# Values of densities calculated for crystals of space group I4/mmm

We calculated the densities of 15 crystals of space group I4/mmm with RPBE in VASP and list the results below. Unlike the other columns, the mean atomic mass comes from the formula, not from the calculations.

| crystal | density (g/cm³) | mean atomic mass (u) |
|---|---|---|
| Ga | 5.88 | 69.72 |
| SrCu2As2 | 5.98 | 72.91 |
| H | 0.11 | 1.01 |
| In | 6.63 | 114.82 |
| Sb | 7.18 | 121.76 |
| Sn | 6.88 | 118.71 |
| SiO2 | 1.84 | 20.03 |
| Sc | 2.90 | 44.96 |
| SrPd2As2 | 7.11 | 90.06 |
| BaO2 | 5.13 | 56.44 |
| LaRu2P2 | 7.37 | 80.60 |
| WSi2 | 9.61 | 80.00 |
| Ta3Cu | 14.52 | 151.60 |
| Ge | 5.99 | 72.63 |
| Rb | 1.49 | 85.47 |

Ordered by mean atomic mass, the crystals fall roughly into the same order of density. In is an exception: its mean atomic mass is higher than that of WSi2 (114.82 u against 80.00 u), yet its density is lower (6.63 g/cm³ against 9.61 g/cm³).

In is less dense than WSi2 despite its heavier atoms, because those atoms take up more room, with a volume per atom of 28.8 Å³ against 13.8 Å³. Since density is mean atomic mass divided by volume per atom, this accounts for the difference. The density ranges from 0.11 g/cm³ for H to 14.52 g/cm³ for Ta3Cu.